For 12 sheets that contain tellurium, the mean nearest-neighbour distance and ionisation energy were calculated with PW91, using GPAW 26.7.0, and the results are collected in the following table.

| crystal | mean nearest-neighbour distance (Å) | ionisation energy (eV) |
|---|---|---|
| HfTe2 | 2.8956 | 4.86 |
| InTe | 2.8400 | 5.47 |
| WTe2 | 2.7366 | 4.76 |
| W3MoTe8 | 2.7344 | 4.81 |
| GeTe | 2.7335 | 4.31 |
| WMoTe4 | 2.7324 | 4.86 |
| PtTe2 | 2.7025 | 4.82 |
| Ge6Te5S | 2.6419 | 4.38 |
| GaTe | 2.5845 | 5.36 |
| Ge2TeS | 2.5082 | 4.52 |
| Ga2TeS | 2.4581 | 5.65 |
| Ge6TeS5 | 2.4521 | 4.57 |

Knowing the ionisation energy of a crystal in this table does not allow a reliable estimate of its mean nearest-neighbour distance. The mean nearest-neighbour distance is largest for HfTe2, at 2.8956 Å, and smallest for Ge6TeS5, at 2.4521 Å.